**Calculated band gaps of crystals of three elements**

This table collects calculated band gaps for 17 crystals of three elements, obtained with PBE+D2 in ABINIT 10.8.3. Before these calculations, all structures had been relaxed with PBEsol. Mean atomic masses are taken from the formulas, while all other values are calculated.

```
crystal   structure  band gap (eV)  mean atomic mass (u)
GeSn2Te3      P-3m1          0.000                   115
GaAlSb2         R3m          0.323                    85
Sn4Se3S5         Cm          0.519                    73
AlBSb2        P-4m2          0.000                    70
Zn3TeS2          R3          1.111                    65
Ga2SeS2          Cc          1.136                    57
Ca5Se4O      I4/mmm          1.706                    53
AlBAs2          R3m          0.428                    47
GaAlP2          R3m          1.584                    40
AlGa2N3      P6_3mc          2.567                    35
MgZnO2         P3m1          1.865                    30
LiNbO3         R-3c          2.593                    30
AlGaO3          R3c          3.983                    29
AlBP2         P-4m2          0.638                    25
ScAl2N3        P3m1          2.963                    23
Al2BN3         P3m1          3.109                    18
AlBN2           R3m          3.101                    16
```

For the 4 crystals that contain nitrogen, the mean band gap comes to 2.935 eV. The remaining crystals average 1.222 eV. As a tendency, mean atomic mass and band gap move in opposite directions across these crystals. The tendency does not hold for Ca5Se4O and AlBP2. With 53 u against 25 u, Ca5Se4O leads in mean atomic mass, while its band gap of 1.706 eV is larger than the 0.638 eV of AlBP2.